## Table of minimum optical phonon frequency and volume per atom for crystals of space group P-6m2

The following table contains calculated minimum optical phonon frequency and volume per atom for 8 crystals of space group P-6m2. The calculations were done with PBEsol in Quantum ESPRESSO 7.5.

| crystal | min. optical phonon at Γ (cm⁻¹) | volume per atom (Å³) |
|---|---|---|
| RbSr2AsI2 | 42 | 38.044 |
| Ca2Sc2As2C | 77 | 22.593 |
| BaCuAs | 100 | 24.155 |
| Y2ScAlO6 | 102 | 12.511 |
| Al3Rh | 104 | 15.126 |
| BaAlSi | 117 | 26.908 |
| TaV2N3 | 179 | 9.177 |
| WN2 | 565 | 9.437 |

In general, the volume per atom is smaller where the minimum optical phonon frequency is higher, though not in every case. For BaAlSi and Ca2Sc2As2C, the trend is reversed: BaAlSi has the higher minimum optical phonon frequency of the two (117 cm⁻¹ and 77 cm⁻¹), but the volume per atom of BaAlSi (26.908 Å³) is larger than that of Ca2Sc2As2C (22.593 Å³). Of the crystals in the table, 3 contain arsenic. Their mean volume per atom is 28.264 Å³, while that of the others is 14.632 Å³.